Computed defect formation energy, outward shift of the neighbours and maximum shift of a host atom of selected oxygen vacancies

For this report I calculated the defect formation energy, outward shift of the neighbours and maximum shift of a host atom of 6 oxygen vacancies, using SevenNet-0 in SevenNet 0.13.0, and the results are gathered in the table below.

```
crystal	crystal structure	defect	defect formation energy (eV)	mean outward shift of neighbours (Å)	max. shift of a host atom (Å)
ZrO2	P2_1/c	O vacancy (3-fold site), cell of 23 atoms	6.14	0.052	0.102
Y2SeO2	P-3m1	O vacancy, cell of 29 atoms	5.88	0.160	0.175
Zr2SiGeO8	I-4	O vacancy (next to 1 Si), cell of 23 atoms	6.07	-0.193	0.196
TaAlO4	Pbcn	O vacancy (next to 2 Al and 1 Ta), cell of 47 atoms	5.10	0.239	0.277
MgZnO2	Pmc2_1	O vacancy (site 2 of 2), cell of 31 atoms	5.47	-0.105	0.277
MgZnCd2O4	Pm	O vacancy (next to 3 Cd and 1 Mg), cell of 31 atoms	3.25	-0.139	0.331
```

There is a general tendency for the maximum shift of a host atom to be smaller where the defect formation energy is higher. The O vacancy in Zr2SiGeO8 goes against this. Its defect formation energy is higher than that of the O vacancy in Y2SeO2 (6.07 eV against 5.88 eV), yet its maximum shift of a host atom is larger (0.196 Å against 0.175 Å). The defect formation energy ranges from 3.25 eV for the O vacancy in MgZnCd2O4 up to 6.14 eV for the O vacancy in ZrO2.